Fermi velocity, density, lattice parameter a and maximum zone-centre phonon frequency without LO shift for a set of crystals of the CsCl type

For 9 crystals of the CsCl type we computed the Fermi velocity, density, lattice parameter a and maximum zone-centre phonon frequency without LO shift at the PBE level in CP2K. The results are given in the following table.

| crystal | mean Fermi velocity (×10⁵ m/s) | density (g/cm³) | a (Å) | max. phonon at Γ, no LO shift (cm⁻¹) |
|---|---|---|---|---|
| MnAl | 2.6 | 5.354 | 2.940 | 334.6 |
| TiRh | 3.3 | 8.295 | 3.114 | 180.2 |
| NiHg | 5.0 | 13.631 | 3.161 | 168.9 |
| HfIn | 3.8 | 10.991 | 3.539 | 137.3 |
| HfSb | 4.4 | 11.070 | 3.558 | 121.5 |
| AuW | 3.5 | 18.834 | 3.226 | 91.6 |
| ZnPb | 12.5 | 9.040 | 3.686 | 81.8 |
| AgPb | 11.2 | 10.494 | 3.680 | 71.7 |
| InPb | 12.8 | 8.791 | 3.933 | 71.4 |

For the lattice parameter a, the range runs from 2.940 Å for MnAl up to 3.933 Å for InPb. There is a tendency for a larger lattice parameter a to come with a lower maximum zone-centre phonon frequency without LO shift, with some exceptions. For HfIn against AuW it works the other way: the larger lattice parameter a belongs to HfIn (3.539 Å against 3.226 Å), but the maximum zone-centre phonon frequency without LO shift of HfIn is higher (137.3 cm⁻¹ against 91.6 cm⁻¹). The 3 crystals that contain lead have a mean lattice parameter a of 3.766 Å, compared with 3.256 Å for the others. The densities may be slightly low, since PBE usually gives volumes slightly larger than measured.